The table lists the work function and density of states near the Fermi level of 6 films with (11-20) faces that contain copper, calculated with LDA in VASP 6.6.1. Before these calculations, PBE relaxes the crystal structures.

```
crystal,crystal structure,film,work function (eV),DOS within 0.2 eV of the Fermi level (states/eV per atom)
CuRh(11-20),WC type,8.0 Å,4.8,1.362
TaCu(11-20),R-3m,9.8 Å,4.1,0.795
InCuAuSb(11-20),P3m1,8.6 Å,4.8,0.546
Al3CuIr(11-20),P3m1,8.4 Å,4.9,0.386
Al3Cu(11-20),R-3m,8.5 Å,4.2,0.334
AlCu(11-20),R-3m,7.0 Å,4.7,0.334
```

The work function peaks at 4.9 eV for Al3CuIr(11-20) and bottoms out at 4.1 eV for TaCu(11-20). The density of states near the Fermi level and the work function show no clear relation in this table.